Crystals that contain platinum: Drude plasma energy, density and mean nearest-neighbour distance

Here we look at 7 crystals that contain platinum. For each one, PBE calculations in VASP gave the Drude plasma energy, density and mean nearest-neighbour distance shown in the table.

```
crystal	structure	Drude plasma energy (eV)	density (g/cm³)	mean nearest-neighbour distance (Å)
AuPt	P4/nmm	5.58	19.46	2.8206
Pt3Ir	Cu3Au type	7.86	21.06	2.7883
PtIr3	Cu3Au type	9.12	21.68	2.7544
PtTe2	C2/m	4.09	9.64	2.7241
FeNi2Pt	P-3m1	6.05	12.10	2.5223
CoNi2Pt	R3m	6.15	12.42	2.5111
MnCoNiPt	P4mm	4.57	12.14	2.4868
```

The highest Drude plasma energy in the table belongs to PtIr3 (9.12 eV), the lowest to PtTe2 (4.09 eV). There is a clear tendency in the table. Crystals whose density is higher usually have a Drude plasma energy that is higher. FeNi2Pt and AuPt break the rule: AuPt has a higher density (19.46 g/cm³ against 12.10 g/cm³) and still a lower Drude plasma energy (5.58 eV against 6.05 eV).